### Formation energy and density of states near the Fermi level of crystals that contain gold

The table below collects the formation energy and density of states near the Fermi level for 13 crystals that contain gold, computed with PBE in GPAW 26.7.0.

```
crystal                formation energy (eV/atom)  DOS within 0.2 eV of the Fermi level (states/eV per atom)
BaTaAl4Au4 (P4mm)                           -0.26                                                       0.52
In3Ag2AuSn2 (Pm)                            -0.05                                                       0.35
NaAu2 (cubic Laves)                         -0.37                                                       0.25
Au3Pd3Sb2 (R-3m)                            -0.18                                                       0.36
AlAuSeS (R3m)                               -0.35                                                       0.21
AuPdSn2 (P-3m1)                             -0.36                                                       0.36
ScAuHg2 (Heusler)                           -0.34                                                       0.43
Sr2AgAuP2 (P-6m2)                           -0.85                                                       0.03
CdAuSn2 (P-6m2)                             -0.05                                                       0.47
ScZnAuC2 (P-4m2)                             0.84                                                       0.66
Li4Au2GePb (R3m)                            -0.45                                                       0.26
ZnAu (NiAs type)                            -0.16                                                       0.26
LuAuSn (half-Heusler)                       -0.79                                                       0.08
```

Broadly, crystals with a higher density of states near the Fermi level also have a higher formation energy, though not every pair follows this. Not every pair fits. With 0.52 states/eV per atom, BaTaAl4Au4 has a higher density of states near the Fermi level than In3Ag2AuSn2 (0.35 states/eV per atom), and still its formation energy of -0.26 eV/atom is lower than that of In3Ag2AuSn2, -0.05 eV/atom. If we look down the formation energy column, ScZnAuC2 has the highest formation energy, 0.84 eV/atom, while Sr2AgAuP2 has the lowest formation energy, -0.85 eV/atom.